# Results for crystals of space group R-3m that contain boron (heat capacity at 300 K, transverse speed of sound, linear thermal expansion coefficient at 300 K and mean nearest-neighbour distance)

The table lists 15 crystals of space group R-3m that contain boron with their heat capacity at 300 K, transverse speed of sound, linear thermal expansion coefficient at 300 K and mean nearest-neighbour distance. Every value comes from my PET-OMAD-S calculations in UPET 0.3.1.

| crystal | isobaric heat capacity at 300 K (J/(K·mol of atoms)) | transverse speed of sound (km/s) | linear thermal expansion at 300 K (×10⁻⁶/K) | mean nearest-neighbour distance (Å) |
|---|---|---|---|---|
| Lu2ZrB6 | 18.83 | 4.29 | 21 | 2.06 |
| Nb2MoB6 | 17.18 | 4.94 | 9 | 1.98 |
| TaAl2B6 | 16.22 | 4.70 | 8 | 1.95 |
| TaNb2B6 | 16.88 | 4.61 | 8 | 2.00 |
| YMg2B6 | 17.00 | 5.92 | 7 | 2.06 |
| TiNb2B6 | 16.13 | 5.77 | 7 | 1.97 |
| TiTa2B6 | 16.17 | 4.64 | 7 | 1.97 |
| Hf2VB6 | 16.31 | 4.70 | 7 | 1.98 |
| ZrNb2B6 | 16.56 | 5.39 | 7 | 2.01 |
| Zr2TaB6 | 16.62 | 4.99 | 6 | 2.02 |
| Nb2VB6 | 16.32 | 5.55 | 6 | 1.96 |
| LuHf2B6 | 17.22 | 4.31 | 6 | 2.05 |
| NbV2B6 | 15.82 | 5.88 | 6 | 1.93 |
| Sc2TiB6 | 15.84 | 7.07 | 6 | 1.99 |
| Zr2AlB6 | 16.35 | 5.80 | 5 | 2.00 |

There is a loose tendency for crystals with a higher heat capacity at 300 K to have a larger mean nearest-neighbour distance too. Nb2VB6 and Sc2TiB6 don't fit the trend. Although Nb2VB6 has the higher heat capacity at 300 K (16.32 J/(K·mol of atoms) versus 15.84 J/(K·mol of atoms)), its mean nearest-neighbour distance is smaller: 1.96 Å against 1.99 Å.